Crystals of space group P3m1 that contain tellurium and their calculated lattice parameter a and density

For 7 crystals of space group P3m1 that contain tellurium, the lattice parameter a and density were obtained from CHGNet 0.3.0 calculations carried out in the chgnet package, and the results are compiled below. Unlike the other quantities, the mean atomic mass is fixed by the chemical formula and requires no calculation.

| crystal | a (Å) | mean atomic mass (u) | density (g/cm³) |
|---|---|---|---|
| Zn2CdTe3 | 4.4335 | 104.33 | 5.49 |
| MgPbTeSe | 4.3494 | 109.52 | 5.32 |
| Zn2BeTeSe2 | 4.0141 | 70.89 | 5.09 |
| Mg3TeSeS | 4.2346 | 51.92 | 3.10 |
| Zn3CdTe4 | 4.3888 | 102.37 | 5.48 |
| ZnCdTe2 | 4.4636 | 108.25 | 5.50 |
| Ge2SnTeSe2 | 4.1944 | 91.59 | 5.76 |

In most cases, the lattice parameter a is larger where the mean atomic mass is higher. This tendency is not followed by MgPbTeSe and Zn2CdTe3. Although the mean atomic mass of MgPbTeSe is higher (109.52 u against 104.33 u), its lattice parameter a of 4.3494 Å is smaller than the 4.4335 Å of Zn2CdTe3. The largest lattice parameter a is found for ZnCdTe2 (4.4636 Å), the smallest for Zn2BeTeSe2 (4.0141 Å). It should be kept in mind that such calculations do not show whether every one of these crystals can be made. Some of them exist only on paper.